I run PBEsol calculations in GPAW for 8 crystals that contain platinum, and the table shows the resulting Fermi velocity and formation energy.

| crystal | mean Fermi velocity (×10⁵ m/s) | formation energy (eV/atom) |
|---|---|---|
| Mn2PtMo (F-43m) | 2.460 | 0.146 |
| Co2PtIr (I-4m2) | 2.751 | 0.042 |
| Pt2Rh (CdI2 type) | 3.676 | 0.007 |
| NiPd2Pt (Pmm2) | 2.518 | 0.000 |
| CoNi2Pt (Pmm2) | 2.200 | −0.005 |
| Mn2NiPt (Pmmm) | 3.931 | −0.048 |
| BePt2Ge (Heusler) | 6.460 | −0.337 |
| PdPtSiGe (P4mm) | 8.089 | −0.506 |

I see a tendency for the formation energy to be lower in crystals whose Fermi velocity is higher. Co2PtIr and CoNi2Pt go against this: Co2PtIr has the higher Fermi velocity (2.751 ×10⁵ m/s against 2.200 ×10⁵ m/s), yet its formation energy is higher, 0.042 eV/atom against −0.005 eV/atom. CoNi2Pt has the lowest Fermi velocity, 2.200 ×10⁵ m/s, and PdPtSiGe the highest, 8.089 ×10⁵ m/s.